### Table of density and formation energy, crystals of two elements

The table below lists the density and formation energy of 13 crystals of two elements, calculated with SCAN in GPAW.

| crystal | structure | density (g/cm³) | formation energy (eV/atom) |
|---|---|---|---|
| KW3 | Fm-3m | 14.2 | 1.88 |
| ZrRu | CsCl type | 9.3 | −0.82 |
| LaSn3 | Cu3Au type | 7.5 | −0.63 |
| SnC | zinc blende | 6.8 | 0.78 |
| SiPb | zinc blende | 6.7 | 0.39 |
| NbP | WC type | 6.5 | −1.07 |
| GeTe | rock salt | 6.4 | −0.04 |
| GaAs | P4/mmm | 6.2 | 0.27 |
| YSe | rock salt | 5.9 | −1.99 |
| Ba3Sb | Fm-3m | 5.3 | −0.31 |
| ScSe | rock salt | 5.1 | −1.78 |
| ScS | rock salt | 3.6 | −2.16 |
| LiBr | rock salt | 3.5 | −1.84 |

- Of the crystals in the table, KW3 has the highest density (14.2 g/cm³) and LiBr the lowest (3.5 g/cm³).
- A higher density generally goes together with a higher formation energy in this table.
- ZrRu and GaAs run against this tendency. ZrRu has the higher density of the two (9.3 g/cm³ against 6.2 g/cm³), yet its formation energy is lower (−0.82 eV/atom against 0.27 eV/atom).